Calculated ionisation energy and mean nearest-neighbour distance of films that contain fluorine

The table lists the ionisation energy and mean nearest-neighbour distance of 9 films that contain fluorine. All values were calculated with r2SCAN in the unnamed plane-wave code.

```
crystal         crystal structure                              film  ionisation energy (eV)  mean nearest-neighbour distance (Å)
LaOF(0001)                   R-3m                            20.1 Å                    5.79                               2.4585
SrF2(110)                fluorite                             6.1 Å                    6.61                               2.4448
Ge3F(111)                       –  10 Å, H-capped, F at the surface                    7.17                               2.0891
CaClF(11-20)             P6_3/mmc                             7.9 Å                    7.35                               2.4121
CsKY2F8(11-20)                  –            8 Å, Cs at the surface                    7.75                               2.2755
ThNa2F6(10-10)              P-62m                             5.2 Å                    8.01                               2.2462
LiCoF4(010)                P2_1/c                             7.2 Å                    8.23                               1.8351
GaInF6(11-20)                 R-3                            12.9 Å                   10.12                               1.8889
RbSbF6(11-20)                 R-3                             7.7 Å                   10.21                               2.0081
```

In most pairs of crystals, the one with the higher ionisation energy has the smaller mean nearest-neighbour distance. Compare CsKY2F8(11-20) with Ge3F(111). With 7.75 eV against 7.17 eV, CsKY2F8(11-20) has the higher ionisation energy. Its mean nearest-neighbour distance, however, is larger, at 2.2755 Å against 2.0891 Å.